Here we collect 6 point defects in crystals that contain molybdenum and list their substitution energy and distance to the site's neighbours. All values were calculated with PET-OMat-S, using UPET.

| crystal | crystal structure | defect | substitution energy (eV) | mean distance to neighbours (Å) |
|---|---|---|---|---|
| ZrMo2 | cubic Laves | Ni-doped, cell of 24 atoms | -0.1 | 2.6605 |
| Mo5SiB2 | I4/mcm | Ga-doped, cell of 32 atoms | 1.1 | 2.6470 |
| Al5Mo | R-3c | Zn-doped, cell of 36 atoms | 0.4 | 2.7952 |
| Pt2WMo | Pmm2 | Pb-doped, cell of 32 atoms | 2.5 | 2.8853 |
| Mo3Te4 | R-3 | Ti-doped, cell of 28 atoms | -0.5 | 2.8869 |
| Al10WMo | P312 | Ge-doped, cell of 48 atoms | 0.6 | 2.8033 |

Of all the crystals listed, Pb-doped Pt2WMo has the highest substitution energy (2.5 eV) and Ti-doped Mo3Te4 the lowest (-0.5 eV). For this set of crystals, substitution energy and distance to the site's neighbours appear to be unrelated. We consider only neutral defects, with energies given for exchange of atoms with the pure elements.